## Computed volume per atom and density for crystals that contain platinum

PBEsol calculations performed in VASP provide the volume per atom and density of the 12 crystals that contain platinum collected here.

| crystal | structure | volume per atom (Å³) | density (g/cm³) |
|---|---|---|---|
| Co6NiPt | P-6m2 | 11.046 | 11.41 |
| Al4NiCu2Pt | P4/mmm | 12.951 | 7.83 |
| Fe3Pd4Pt | P4/mmm | 13.675 | 11.97 |
| Ti4Pt4Sn3Pb | P-43m | 19.667 | 10.80 |
| ZrTiPt2Si2 | Pmn2_1 | 15.337 | 10.56 |
| TiNi2Pt | Heusler | 12.658 | 11.82 |
| SrPd4Pt | Cmmm | 18.082 | 10.84 |
| Au3Pt | I4/mmm | 16.452 | 19.83 |
| PtRu2 | R32 | 13.864 | 15.86 |
| PtSn3Te8 | P-3m1 | 28.450 | 7.65 |
| FePt3 | Cmmm | 14.345 | 18.55 |
| CoAgPtRu | Pmmm | 14.043 | 13.69 |

No crystal in the table exceeds the volume per atom of PtSn3Te8 (28.450 Å³), and none falls below that of Co6NiPt (11.046 Å³). Within this set, the volume per atom gives no useful indication of the density. The relation used here is that density is mean atomic mass divided by volume per atom. The factor 1.6605 converts from u/Å³ to g/cm³. The mean volume per atom is 12.218 Å³ for the 3 crystals that contain nickel and 17.102 Å³ for all other crystals in the table.